Using VASP with PBEsol, the bulk modulus and volume per atom were calculated for 14 crystals of space group R-3m. The table below shows what came out.

| crystal | bulk modulus (GPa) | volume per atom (Å³) |
|---|---|---|
| Zr2TiB6 | 252.7 | 9.58 |
| GaAlN2 | 247.9 | 8.85 |
| NbPt | 240.5 | 16.01 |
| Cu7AgO4 | 115.0 | 13.17 |
| MgBeSe2 | 78.3 | 17.26 |
| GaAs | 64.2 | 23.02 |
| Ca2AuBrO2 | 62.5 | 19.45 |
| BaTiF6 | 57.7 | 14.07 |
| InSb | 56.1 | 27.52 |
| Al | 52.6 | 23.20 |
| SnSb3 | 43.2 | 29.02 |
| Bi4Te3 | 40.9 | 33.73 |
| NaAgBr2 | 32.7 | 24.41 |
| K3Cu3P2 | 30.7 | 22.49 |

- Of all the crystals in the table, Zr2TiB6 has the highest bulk modulus, at 252.7 GPa, and K3Cu3P2 has the lowest bulk modulus, at 30.7 GPa.
- Comparing any two crystals in the table, the one with the higher bulk modulus will usually have the smaller volume per atom. This is a general pattern rather than a rule without exceptions.
- One exception is given by InSb and K3Cu3P2, with values of bulk modulus of 56.1 GPa and 30.7 GPa and values of volume per atom of 27.52 Å³ and 22.49 Å³. Here the crystal with the higher bulk modulus, InSb, has the larger volume per atom.